The values in the table were not taken from experiment but calculated with PBE in GPAW: they gave the band gap and effective electron mass of 9 crystals of space group R3.

```
crystal         band gap (eV)  electron mass (mₑ)
Y2AlInO6                  3.5                0.42
Li2GeTeO6                 1.6                0.53
CsTlPb2F6                 3.4                0.85
GaIn2BiSe6                0.7                0.24
HfZn2PbO6                 1.5                0.27
Mg2Zn2Ge3SnO12            2.4                0.26
Ag5AuCl6                  1.0                0.29
Al2Te3                    0.6                0.16
LaY2ScO6                  4.3                0.92
```

The table showed a tendency for the band gap to be larger in crystals whose effective electron mass was larger. This did not hold for Ag5AuCl6 and Mg2Zn2Ge3SnO12. Although the effective electron mass was larger for Ag5AuCl6 (0.29 mₑ) than for Mg2Zn2Ge3SnO12 (0.26 mₑ), the band gap of Ag5AuCl6 (1.0 eV) was smaller than that of Mg2Zn2Ge3SnO12 (2.4 eV).